A table of ionisation energy and electron affinity for films with (010) faces that contain antimony

The table lists the ionisation energy and electron affinity of 8 films with (010) faces that contain antimony, all calculated with LDA in GPAW 26.7.0. All structures had been relaxed with r2SCAN before the properties were calculated with a different method.

```
crystal            crystal structure    film  ionisation energy (eV)  electron affinity (eV)
CdSb(010)                       Pbca   8.3 Å                   4.661                    4.04
GaIn2SbAs2(010)                 Imm2  12.9 Å                   4.685                    4.21
Ge2Sb2Te5(010)                    Cm  12.0 Å                   4.819                    4.32
AlIn2Sb3(010)                   Imm2  20.3 Å                   4.777                    4.32
Ga3In3Sb2As4(010)                 Cm  19.2 Å                   4.647                    4.43
Al4Sb2AsP(010)                    Cm  10.4 Å                   5.046                    4.50
AgSbSe(010)                     Pnma   4.3 Å                   5.115                    4.70
Al2InSb3(010)                   Imm2   6.7 Å                   4.826                    4.75
```

The largest electron affinity belongs to Al2InSb3(010) (4.75 eV) and the smallest to CdSb(010) (4.04 eV). The electron affinity and the ionisation energy largely go together: a larger electron affinity usually comes with a higher ionisation energy. Not every pair fits, however. Compared with GaIn2SbAs2(010), Ga3In3Sb2As4(010) has the larger electron affinity, 4.43 eV against 4.21 eV, and still its ionisation energy of 4.647 eV is lower than the 4.685 eV of GaIn2SbAs2(010).